Computed distance to the site's neighbours and change in volume per atom for point defects in crystals that contain tin

Here are the distance to the site's neighbours and change in volume per atom I calculated for 9 point defects in crystals that contain tin, using r2SCAN as implemented in the unnamed plane-wave code.

```
crystal,crystal structure,defect,mean distance to neighbours (Å),change in volume (%)
Si2GeSnC2,P3m1,"Ga-doped, cell of 54 atoms",2.27,-0.13
InAuPd2Sn,P3m1,"Cd-doped, cell of 30 atoms",2.91,1.74
SiGeSn2,P3m1,"As-doped, cell of 32 atoms",2.71,0.91
ZnSnO3,R3c,"Sb-doped, cell of 40 atoms",2.04,0.99
Cu2SnS3,Cc,8.33% Zn,2.35,1.34
Si7SnC8,R3m,12.5% B,2.02,2.67
Si3Ge2Sn2C3,R3m,"As-doped, cell of 40 atoms",2.09,-0.75
SnS,Pnma,"Zr-doped, cell of 32 atoms",2.51,-1.59
HfCo2Sn,Heusler,"Fe-doped, cell of 32 atoms",2.68,-0.16
```

As far as this table goes, the change in volume per atom shows no clear dependence on the distance to the site's neighbours. Of all the crystals in the table, Cd-doped InAuPd2Sn has the largest distance to the site's neighbours, at 2.91 Å, while Si7SnC8 with 12.5% B has the smallest, at 2.02 Å. Averaged over the 3 crystals that contain carbon, the distance to the site's neighbours is 2.13 Å, compared with 2.53 Å for the rest.